### Crystals of space group P-43m that contain nitrogen: mean nearest-neighbour distance and shear modulus

This table covers 15 crystals of space group P-43m that contain nitrogen. It shows mean nearest-neighbour distance and shear modulus. These were computed with r2SCAN, using VASP 6.6.1.

| crystal | mean nearest-neighbour distance (Å) | shear modulus (GPa) |
|---|---|---|
| In4As3N | 2.3963 | 29.3 |
| In4AsN3 | 2.2599 | 41.2 |
| In4PN3 | 2.2405 | 44.9 |
| Al4P3N | 2.1237 | 63.2 |
| AlIn3N4 | 2.0078 | 68.8 |
| Ga4PN3 | 2.0359 | 91.8 |
| Al4PN3 | 1.9899 | 97.1 |
| Al3InN4 | 1.9374 | 105.5 |
| Ga3AlN4 | 1.9143 | 115.5 |
| GaAl3N4 | 1.8986 | 124.2 |
| Ga3BN4 | 1.7522 | 146.8 |
| InB3N4 | 1.7110 | 147.3 |
| B4P3N | 1.7947 | 195.3 |
| GaB3N4 | 1.6513 | 246.1 |
| B4PN3 | 1.6656 | 275.9 |

Crystals with a higher shear modulus mostly have a smaller mean nearest-neighbour distance. The tendency does not hold for Ga4PN3 and AlIn3N4. The shear modulus is 91.8 GPa for Ga4PN3 and 68.8 GPa for AlIn3N4. The mean nearest-neighbour distance is 2.0359 Å for Ga4PN3 and 2.0078 Å for AlIn3N4, so larger for Ga4PN3.

The mean shear modulus is 202.3 GPa for the 5 crystals that contain boron, and 78.2 GPa for the others. The shear modulus ranges from 29.3 GPa for In4As3N to 275.9 GPa for B4PN3.